Calculated density of states near the Fermi level, change in volume per atom, maximum atomic spin moment and distance to the site's neighbours of point defects in crystals that contain molybdenum

For this exercise, the density of states near the Fermi level, change in volume per atom, maximum atomic spin moment and distance to the site's neighbours of 6 point defects in crystals that contain molybdenum were calculated with PBE+D3(BJ), using VASP, and collected in the table below.

| crystal | crystal structure | defect | DOS within 0.4 eV of the Fermi level (states/eV per atom) | change in volume (%) | max. spin moment of an atom (μB) | mean distance to neighbours (Å) |
|---|---|---|---|---|---|---|
| VMoSe2S2 | P-6m2 | 25% Cl | 0.28 | 1.31 | 0.659 | 2.4121 |
| VMo3Te2S6 | P3m1 | Br-doped, cell of 36 atoms | 0.38 | 0.74 | 0.640 | 2.6342 |
| ReWMo2S8 | Pmm2 | Fe-doped, cell of 24 atoms | 0.39 | -1.02 | 1.942 | 2.3386 |
| ReMo3S8 | Pmm2 | Fe-doped, cell of 24 atoms | 0.39 | -1.11 | 1.952 | 2.3318 |
| NbMo3S8 | Pmm2 | Fe-doped, cell of 24 atoms | 0.40 | -1.16 | 1.191 | 2.3093 |
| VMoSeS3 | P3m1 | P-doped, cell of 24 atoms | 0.46 | -1.64 | 0.704 | 2.4171 |

Crystals with a larger distance to the site's neighbours mostly had a smaller maximum atomic spin moment, though the tendency was not strict. Comparing Fe-doped ReWMo2S8 with Fe-doped NbMo3S8 gave a counterexample. The distance to the site's neighbours of Fe-doped ReWMo2S8, 2.3386 Å, was larger than that of Fe-doped NbMo3S8, 2.3093 Å, whereas its maximum atomic spin moment, 1.942 μB, was larger than the 1.191 μB found for Fe-doped NbMo3S8. In this set, the maximum atomic spin moment ranged from 0.640 μB for Br-doped VMo3Te2S6 to 1.952 μB for Fe-doped ReMo3S8. For the 3 entries that contain vanadium, the mean maximum atomic spin moment came to 0.668 μB, whereas the other entries gave 1.695 μB.